Using PBEsol in VASP, we calculated the electronic permittivity, elastic constant C12, effective electron mass and static permittivity of 9 crystals of space group P-3m1, and the results are collected in the table below.

```
crystal     electronic relative permittivity  C12 (GPa)  electron mass (mₑ)  static relative permittivity
Sc2GaN3                                  9.8      133.4               0.380                         46.54
CaMg2P2                                  8.2       40.8               0.395                         14.80
Ca2MgTe3                                 7.4       25.4               0.369                         14.83
YBiO3                                    6.1      138.5               0.561                         48.25
Sr3SeO2                                  4.9       47.0               0.444                         19.92
Ba3ZrSn2O9                               4.7       91.8               0.327                         25.74
Cs2NaBr3                                 2.8       10.0               0.348                          6.89
CsKBr2                                   2.7       10.6               0.369                          5.75
Lu2YF9                                   2.4       52.8               0.527                         10.41
```

Of all the crystals here, YBiO3 has the highest elastic constant C12, at 138.5 GPa, and Cs2NaBr3 the lowest elastic constant C12, at 10.0 GPa. Where the elastic constant C12 is higher, the static permittivity is usually higher as well. The trend is not without exceptions. The elastic constant C12 of Lu2YF9 is higher than that of Ca2MgTe3, 52.8 GPa compared with 25.4 GPa, but the static permittivity of Lu2YF9 is lower: 10.41 against 14.83. Those 3 crystals that contain oxygen come out at 92.4 GPa for the mean elastic constant C12, and the remaining crystals at 45.5 GPa.